**Crystals of space group P-4m2 that contain tin: calculated longitudinal speed of sound and lattice parameter a**

Listed below are 8 crystals of space group P-4m2 that contain tin together with their longitudinal speed of sound and lattice parameter a, as calculated with r2SCAN using VASP 6.6.1.

```json
[
  {"crystal": "Si7Sn", "longitudinal speed of sound (km/s)": 7.46, "a (Å)": 3.9364},
  {"crystal": "Si3Sn", "longitudinal speed of sound (km/s)": 6.42, "a (Å)": 4.0357},
  {"crystal": "Si2GeSn", "longitudinal speed of sound (km/s)": 5.76, "a (Å)": 4.0813},
  {"crystal": "SiGe2Sn", "longitudinal speed of sound (km/s)": 5.16, "a (Å)": 4.1119},
  {"crystal": "Ge3Sn", "longitudinal speed of sound (km/s)": 4.63, "a (Å)": 4.1739},
  {"crystal": "CdSnAs2", "longitudinal speed of sound (km/s)": 3.99, "a (Å)": 4.2782},
  {"crystal": "SiSn3", "longitudinal speed of sound (km/s)": 4.27, "a (Å)": 4.4409},
  {"crystal": "GeSnPb2", "longitudinal speed of sound (km/s)": 2.94, "a (Å)": 4.6324}
]
```

Of all entries, Si7Sn shows the highest longitudinal speed of sound and GeSnPb2 the lowest, with values of 7.46 km/s and 2.94 km/s. The longitudinal speed of sound and the lattice parameter a tend to move in opposite directions: where the longitudinal speed of sound is higher, the lattice parameter a is mostly smaller. The trend does not hold for SiSn3 and CdSnAs2. Although the longitudinal speed of sound of SiSn3 is higher, at 4.27 km/s compared with 3.99 km/s, its lattice parameter a is larger: 4.4409 Å against 4.2782 Å. Averaged over the 5 crystals that contain silicon, the longitudinal speed of sound is 5.81 km/s. For the remaining crystals the mean is 3.85 km/s.